The table below lists the mean nearest-neighbour distance and formation energy of 10 crystals that contain oxygen, as calculated with SevenNet-l3i5 in SevenNet. Unlike the other columns, the mean atomic mass is obtained directly from the composition.

```
crystal,structure,mean atomic mass (u),mean nearest-neighbour distance (Å),formation energy (eV/atom)
ZnCdO2,Cmmm,52.4,2.0534,-1.19
Cs3As5O9,P31m,54.0,2.0004,-1.46
AlIn3O6,Cm,46.7,2.0105,-1.80
BaSnO3,R-3c,60.8,2.2670,-2.18
TiSi3O8,P2/m,21.7,1.8088,-2.68
BaHfSO2,P4/mmm,76.0,2.3823,-2.72
KTa3O8,Pmmn,59.2,1.9477,-2.77
Zr2HfGeO8,P-4m2,46.8,2.0246,-2.80
HfTiO4,R-3m,48.4,2.1121,-3.10
BaCaHf2O6,P4/mmm,63.0,2.2456,-3.31
```

Of the crystals listed, BaHfSO2 has the largest mean nearest-neighbour distance, 2.3823 Å, and TiSi3O8 has the smallest mean nearest-neighbour distance, 1.8088 Å. When the crystals are compared in pairs, the one with the larger mean nearest-neighbour distance usually also has the higher mean atomic mass. Compare Zr2HfGeO8 and KTa3O8: the mean nearest-neighbour distance is larger for Zr2HfGeO8 (2.0246 Å against 1.9477 Å), whereas the mean atomic mass of Zr2HfGeO8 is lower (46.8 u against 59.2 u). This does not follow the tendency.